The outward shift of the neighbours and gap between filled and empty levels of point defects in crystals that contain beryllium

This table brings together 14 point defects in crystals that contain beryllium and their outward shift of the neighbours and gap between filled and empty levels. The numbers come from r2SCAN calculations run in VASP.

| crystal | crystal structure | defect | mean outward shift of neighbours (Å) | gap between filled and empty levels (eV) |
|---|---|---|---|---|
| BeCd3Se2S2 | P3m1 | S vacancy (next to 4 Cd), cell of 31 atoms | -0.36 | 1.20 |
| Zn2BeCd3S6 | P3m1 | S vacancy (site 5 of 6), cell of 35 atoms | -0.33 | 1.77 |
| BeCdSn2As4 | I-42m | Be vacancy, cell of 31 atoms | -0.15 | 0.00 |
| BeSe | zinc blende | Se vacancy, cell of 31 atoms | -0.15 | 2.32 |
| ZnBeSe2 | R3m | Zn vacancy, cell of 27 atoms | -0.14 | 0.00 |
| Zn2BeS3 | P3m1 | Zn vacancy (site 1 of 2), cell of 23 atoms | -0.08 | 0.00 |
| Zn3BeS4 | R3m | Zn vacancy (site 2 of 3), cell of 31 atoms | -0.07 | 0.00 |
| Be3CdSeS3 | P3m1 | S vacancy (site 3 of 3), cell of 31 atoms | 0.02 | 0.99 |
| Be2Hg5Te7 | R3m | Te vacancy (site 1 of 7), cell of 41 atoms | 0.02 | 0.19 |
| BeSiAs2 | I-42d | As vacancy, cell of 31 atoms | 0.06 | 0.14 |
| Zn3Be2SeS4 | R3m | Se-on-S antisite (site 2 of 4), cell of 40 atoms | 0.08 | 2.72 |
| BeO | P4_2/mnm | Be vacancy, cell of 31 atoms | 0.14 | 0.00 |
| Mg2BeSeS2 | P3m1 | Mg-on-Be antisite, cell of 24 atoms | 0.20 | 3.10 |
| BeSnAs2 | I-42d | As vacancy, cell of 31 atoms | 0.48 | 0.03 |

Sorting by gap between filled and empty levels leaves the outward shift of the neighbours scattered without a clear pattern. The outward shift of the neighbours ranges from -0.36 Å for the S vacancy in BeCd3Se2S2 up to 0.48 Å for the As vacancy in BeSnAs2. On average, the outward shift of the neighbours is -0.20 Å for the 4 crystals that contain cadmium and 0.05 Å for the rest.